This file covers 10 point defects in crystals that contain indium. Their outward shift of the neighbours, maximum shift of a host atom, defect formation energy and maximum gap near the Fermi level are results of calculations with PBEsol in VASP 6.6.1, not measured values.

| crystal | crystal structure | defect | mean outward shift of neighbours (Å) | max. shift of a host atom (Å) | defect formation energy (eV) | max. gap near the Fermi level (eV) |
|---|---|---|---|---|---|---|
| In2Se3 | P6_1 | Se vacancy (site 3 of 3), cell of 29 atoms | −0.11 | 0.72 | 0.4 | 1.06 |
| Ga3InP4 | R3m | Ga vacancy (site 3 of 3), cell of 31 atoms | −0.12 | 0.25 | 4.1 | 0.93 |
| ScInN2 | P4/nmm | Sc vacancy, cell of 31 atoms | 0.15 | 0.21 | 9.1 | 0.94 |
| ScAlIn2O6 | R3 | In-on-Al antisite, cell of 40 atoms | 0.17 | 0.21 | 4.2 | 2.56 |
| AlInO3 | R3c | In vacancy, cell of 39 atoms | 0.14 | 0.19 | 8.2 | 2.27 |
| AlGaIn2O6 | P-6m2 | O vacancy (next to 1 Al), cell of 29 atoms | 0.17 | 0.17 | 4.7 | 0.89 |
| Al3In2P5 | R3m | Al-on-In antisite (site 1 of 2), cell of 30 atoms | −0.14 | 0.15 | −0.9 | 1.23 |
| MgAlInO4 | R3m | In-on-Mg antisite, cell of 28 atoms | 0.10 | 0.14 | 4.3 | 2.25 |
| AlGa2InP4 | P-4m2 | In-on-Ga antisite, cell of 32 atoms | 0.13 | 0.14 | 0.5 | 1.27 |
| InAlSb2 | P-4m2 | In-on-Al antisite, +1% biaxial strain in the (001) plane, cell of 32 atoms | 0.12 | 0.12 | 0.0 | 0.43 |

For the 3 crystals that contain phosphorus, the outward shift of the neighbours averages −0.04 Å. The other crystals average 0.11 Å. A larger outward shift of the neighbours goes, for most of the crystals, with a higher defect formation energy. The In-on-Al antisite in InAlSb2 and the Ga vacancy in Ga3InP4 run against the tendency: with an outward shift of the neighbours of 0.12 Å against −0.12 Å, the In-on-Al antisite in InAlSb2 has the larger outward shift of the neighbours, whereas its defect formation energy, 0.0 eV against 4.1 eV, is lower.

Each defect is neutral. The reference for its energy is the exchange of atoms with the pure elements.